# Minimum direct gap and formation energy of crystals that contain cadmium

Values: minimum direct gap and formation energy of 9 crystals that contain cadmium, obtained from PBEsol calculations run in VASP 6.6.1. The mean atomic mass follows directly from the formula.

| crystal | structure | mean atomic mass (u) | minimum direct gap (eV) | formation energy (eV/atom) |
|---|---|---|---|---|
| ZnCdSiO4 | Pmc2_1 | 39 | 1.5 | -1.84 |
| CaCdMo2O8 | I-4 | 39 | 2.7 | -2.21 |
| Nb2Cd2O7 | Fd-3m | 48 | 2.3 | -2.19 |
| ZnCdCl4 | I-4 | 53 | 3.5 | -1.11 |
| CaCdCu4Sn2S8 | P-42m | 56 | 0.2 | -0.58 |
| MgCdTeS | P3m1 | 74 | 0.6 | -0.72 |
| Zn2CdTe2Se | Cm | 96 | 0.7 | -0.45 |
| Cd5Te3Se2 | Cm | 110 | 0.4 | -0.44 |
| Cd4HgTe4Se | Imm2 | 124 | 0.2 | -0.35 |

The 4 crystals that contain tellurium have a mean minimum direct gap of 0.5 eV, the others one of 2.0 eV. Crystals with a larger minimum direct gap mostly have a lower formation energy. Compare ZnCdCl4 and Nb2Cd2O7: the minimum direct gap is 3.5 eV against 2.3 eV, so larger for ZnCdCl4, but the formation energy of ZnCdCl4, -1.11 eV/atom, is higher than the -2.19 eV/atom of Nb2Cd2O7. These calculations do not show whether all of these crystals can be made. Some exist only on paper.